The table lists 10 crystals that contain zinc with their volume per atom and formation energy. We calculated these values with optPBE-vdW, using VASP 6.6.1.

```json
[
  {"crystal": "Zn2CdSe3 (I2_12_12_1)", "volume per atom (Å³)": 23.323, "formation energy (eV/atom)": -0.541},
  {"crystal": "ZnCd2Se3 (I2_12_12_1)", "volume per atom (Å³)": 25.003, "formation energy (eV/atom)": -0.529},
  {"crystal": "Zn2GaPN4 (I-4)", "volume per atom (Å³)": 11.007, "formation energy (eV/atom)": -0.496},
  {"crystal": "ZnCdTe2 (P3m1)", "volume per atom (Å³)": 33.248, "formation energy (eV/atom)": -0.428},
  {"crystal": "ZnInPTe (R3m)", "volume per atom (Å³)": 28.300, "formation energy (eV/atom)": -0.342},
  {"crystal": "ZnInAsTe (R3m)", "volume per atom (Å³)": 30.086, "formation energy (eV/atom)": -0.336},
  {"crystal": "ZnInSbTe (R3m)", "volume per atom (Å³)": 33.702, "formation energy (eV/atom)": -0.250},
  {"crystal": "ZnInBiTe (R3m)", "volume per atom (Å³)": 35.483, "formation energy (eV/atom)": -0.161},
  {"crystal": "Zn2SiSnSb4 (I-4)", "volume per atom (Å³)": 30.963, "formation energy (eV/atom)": -0.008},
  {"crystal": "Zn2SiSnBi4 (I-4)", "volume per atom (Å³)": 34.343, "formation energy (eV/atom)": 0.140}
]
```

In most cases, the crystals with a larger volume per atom also have a higher formation energy. An exception appears for ZnCdTe2 and ZnInAsTe. Their volumes per atom are 33.248 Å³ and 30.086 Å³, so the volume per atom of ZnCdTe2 is larger. Their formation energies are −0.428 eV/atom and −0.336 eV/atom, so the formation energy of ZnCdTe2 is lower.

The trend likewise fails for ZnInSbTe and Zn2SiSnSb4. With 33.702 Å³ against 30.963 Å³, ZnInSbTe has the larger volume per atom. The formation energy of ZnInSbTe (−0.250 eV/atom) is still lower than that of Zn2SiSnSb4 (−0.008 eV/atom). Moving one element down its group gives ZnInPTe 28.300 Å³, ZnInAsTe 30.086 Å³, ZnInSbTe 33.702 Å³, ZnInBiTe 35.483 Å³. The volume per atom increases steadily.